The table below collects the calculated distance to the site's neighbours, change in volume per atom and gap between filled and empty levels of 6 chromium-doped crystals, obtained with rVV10 in the unnamed plane-wave code.

```
crystal  crystal structure                      defect  mean distance to neighbours (Å)  change in volume (%)  gap between filled and empty levels (eV)
WSe2              P6_3/mmc  Cr-doped, cell of 24 atoms                            2.500                  -0.8                                       0.7
WTe2              P6_3/mmc  Cr-doped, cell of 24 atoms                            2.696                  -0.6                                       0.6
MoS2              P6_3/mmc  Cr-doped, cell of 24 atoms                            2.357                  -1.1                                       0.6
WMoTe4                  Cm  Cr-doped, cell of 36 atoms                            2.693                  -0.3                                       0.4
Sb2Te3                R-3m  Cr-doped, cell of 35 atoms                            2.835                  -1.3                                       0.1
InSe                   R3m  Cr-doped, cell of 28 atoms                            2.813                  -2.8                                       0.0
```

Broadly, the distance to the site's neighbours and the gap between filled and empty levels move in opposite directions, with some exceptions. For Cr-doped WSe2, the distance to the site's neighbours of 2.500 Å exceeds the 2.357 Å of Cr-doped MoS2, yet its gap between filled and empty levels is larger, 0.7 eV against 0.6 eV, contrary to the trend. At the top of the range in gap between filled and empty levels stands Cr-doped WSe2 with 0.7 eV, while Cr-doped InSe, with 0.0 eV, sits at the bottom.